The surface energy and work function of 19 films with (10-10) faces were obtained from PBEsol calculations run in VASP 6.6.1, and the results are tabulated here.

```
crystal,crystal structure,film,surface energy (J/m²),work function (eV)
VP(10-10),NiAs type,5.3 Å,1.886,4.92
ZnCu5(10-10),P-3m1,6.6 Å,1.615,4.57
NiBi(10-10),NiAs type,3.6 Å,0.791,4.56
AlNi(10-10),R-3m,3.9 Å,1.807,4.53
ZnCu(10-10),R-3m,6.0 Å,1.306,4.52
CuAu3Sn4(10-10),P-3m1,11.1 Å,0.772,4.40
Ta2GaC(10-10),P6_3/mmc,8.0 Å,3.072,4.35
Zn(10-10),hcp,11.3 Å,0.814,4.34
Al2CuIr(10-10),P6_3mc,7.2 Å,2.020,4.33
CoPdSn2(10-10),P-3m1,10.2 Å,1.268,4.25
AlGa(10-10),R-3m,5.0 Å,0.668,4.20
Cd(10-10),hcp,15.2 Å,0.522,4.09
Bi2Se(10-10),P-3m1,7.2 Å,0.435,3.95
TiSe(10-10),NiAs type,8.7 Å,1.086,3.90
Zr(10-10),hcp,13.8 Å,1.812,3.89
ZrRuAs(10-10),P-62m,11.4 Å,2.296,3.72
LuS(10-10),NiAs type,15.7 Å,1.056,3.70
MgSiN2(10-10),R-3m,4.1 Å,2.812,3.52
Li5Mg(10-10),P-62m,4.6 Å,0.524,2.96
```

No crystal in the table had a work function above that of VP(10-10), which was 4.92 eV, or below that of Li5Mg(10-10), which was 2.96 eV. In this set of crystals, the surface energy gave no clear indication of the work function. The surface energy of Cd(10-10), 0.522 J/m², was close to that of Li5Mg(10-10), 0.524 J/m². Their work functions differed clearly, however: 4.09 eV against 2.96 eV.